This table collects calculated band gap and electron affinity for 7 films with (11-20) faces. All values come from PW91 calculations carried out in GPAW 26.7.0. The crystal structures had previously been relaxed with PBEsol.

<table>
<tr><th>crystal</th><th>crystal structure</th><th>film</th><th>band gap (eV)</th><th>electron affinity (eV)</th></tr>
<tr><td>Ga2InAs2P(11-20)</td><td>P3m1</td><td>6.1 Å</td><td>0.4</td><td>4.75</td></tr>
<tr><td>ZnCdHgSe3(11-20)</td><td>P3m1</td><td>10.5 Å</td><td>1.0</td><td>4.53</td></tr>
<tr><td>Al2AsP(11-20)</td><td>R3m</td><td>9.9 Å</td><td>0.9</td><td>4.53</td></tr>
<tr><td>ScGaN2(11-20)</td><td>P3m1</td><td>6.7 Å</td><td>2.0</td><td>2.51</td></tr>
<tr><td>Li2HCl(11-20)</td><td>R-3m</td><td>15.0 Å</td><td>3.7</td><td>1.80</td></tr>
<tr><td>BeO(11-20)</td><td>wurtzite</td><td>8.1 Å</td><td>6.0</td><td>1.41</td></tr>
<tr><td>BaCaF4(11-20)</td><td>R-3m</td><td>4.1 Å</td><td>5.7</td><td>1.20</td></tr>
</table>

The band gap ranges from 0.4 eV for Ga2InAs2P(11-20) to 6.0 eV for BeO(11-20). The electron affinity and the band gap broadly move in opposite directions: where the former is larger, the latter is usually smaller. One exception is BeO(11-20): its electron affinity of 1.41 eV is larger than the 1.20 eV of BaCaF4(11-20), but its band gap, 6.0 eV, is larger than that of BaCaF4(11-20), 5.7 eV.